This brief covers 15 point defects in crystals that contain tin. The density of states near the Fermi level and change in volume per atom in the table come from my PBE calculations in VASP 6.6.1.

```
crystal     crystal structure                                         defect  DOS within 0.4 eV of the Fermi level (states/eV per atom)  change in volume (%)
FeCo2Sn3                 Pmma                                       8.33% Ge                                                      0.868                  -1.8
Cu4SnN4                 P-43m                                        6.25% C                                                      0.719                   0.1
YNb6Sn6                P6/mmm                                       4.17% Al                                                      0.452                  -0.3
GeSn                     Fmmm  10% Zn, +3% biaxial strain in the (001) plane                                                      0.438                  -1.2
AuSn4                    Ccce                                         25% Ag                                                      0.432                   0.4
CuAuSnBi                 Pmm2                                       12.5% Pb                                                      0.388                   0.6
SnAs                rock salt                     Si-doped, cell of 32 atoms                                                      0.387                  -0.6
Mg3Pd3Sn2                Pmm2                                       12.5% Al                                                      0.305                  -1.3
SiGe4Sn3                 P3m1                                         25% Sb                                                      0.298                   8.1
Au5Sn                     R32                                         20% Cu                                                      0.281                  -5.0
WSn3S8                   R-3m                                       16.7% In                                                      0.271                   1.0
CuAg2Sn                  Pmm2                                       12.5% Au                                                      0.266                   0.1
Si4Ge2SnC3                R3m                     As-doped, cell of 30 atoms                                                      0.189                   0.1
Si3GeSnC3                  Cm                                        8.33% P                                                      0.108                   0.0
Ba2TaSnO6              P4/mmm                     In-doped, cell of 40 atoms                                                      0.059                  -0.5
```

The largest change in volume per atom in the table belongs to SiGe4Sn3 with 25% Sb, at 8.1 %, and the smallest to Au5Sn with 20% Cu, at -5.0 %. Sorting by change in volume per atom does not bring the density of states near the Fermi level into any recognisable order. Mean change in volume per atom: 2.7 % for the 3 crystals that contain silicon, -0.7 % for all others.